**Table of maximum atomic spin moments, crystals that contain nickel**

Calculated maximum atomic spin moments for 10 crystals that contain nickel follow. Method: rSCAN, program: VASP. Atomic masses were taken from the formulas. They are not calculation output.

```
crystal    structure  max. spin moment of an atom (μB)  mean atomic mass (u)
YNi3Rh2       P6/mmm                              0.56                    78
NiCu       CsCl type                              0.22                    61
CoNiRu2       P4/mmm                              2.04                    80
MgNi2O4       I4_1/a                              0.85                    29
Fe3Co2Ni       P-3m1                              3.05                    57
Al2CoNi       P4/mmm                              0.72                    43
ZnNi2O4       spinel                              0.95                    35
MgZnNi4O8        I-4                              0.86                    32
YNi5          P6/mmm                              0.43                    64
FeNiSn2       P6/mmm                              2.53                    88
```

Sorting by maximum atomic spin moment gives no recognisable pattern in mean atomic mass.